# Mean nearest-neighbour distance and electron affinity of films with (11-20) faces: calculated values

Listed below are 16 films with (11-20) faces with their mean nearest-neighbour distance and electron affinity. These are calculated values, obtained with PBE in the unnamed code.

| crystal | crystal structure | film | mean nearest-neighbour distance (Å) | electron affinity (eV) |
|---|---|---|---|---|
| GaAlP2(11-20) | P3m1 | 9.7 Å | 2.35 | 3.98 |
| InTlP2(11-20) | R3m | 8.5 Å | 2.58 | 4.33 |
| WMoN2(11-20) | P3m1 | 5.9 Å | 1.97 | 4.06 |
| InN(11-20) | wurtzite | 3.6 Å | 2.07 | 4.38 |
| CdHgS2(11-20) | P3m1 | 4.2 Å | 2.47 | 4.07 |
| LuScPt2Bi2(11-20) | R3m | 4.7 Å | 2.67 | 3.64 |
| ScInN2(11-20) | P3m1 | 5.3 Å | 2.06 | 3.51 |
| LiNbO3(11-20) | R3c | 7.8 Å | 1.88 | 4.10 |
| PdPtF6(11-20) | R-3 | 7.9 Å | 1.96 | 7.68 |
| Li4CuAgSb2(11-20) | R3m | 11.5 Å | 2.66 | 3.44 |
| CdSe(11-20) | NiAs type | 6.1 Å | 2.56 | 4.71 |
| Al2O3(11-20) | R-3c | 9.6 Å | 1.84 | 3.69 |
| LiGaTe2(11-20) | R3m | 11.0 Å | 2.60 | 4.53 |
| GaInSb2(11-20) | R3m | 9.1 Å | 2.73 | 3.95 |
| ZnCdTeSe(11-20) | R3m | 15.3 Å | 2.56 | 4.28 |
| Zn3Cd2Te2S3(11-20) | R3m | 6.3 Å | 2.45 | 3.81 |

I see no clear relation between the mean nearest-neighbour distance and the electron affinity in this table. For WMoN2(11-20) and PdPtF6(11-20), the mean nearest-neighbour distance hardly differs (1.97 Å against 1.96 Å), while the electron affinity differs clearly (4.06 eV against 7.68 eV).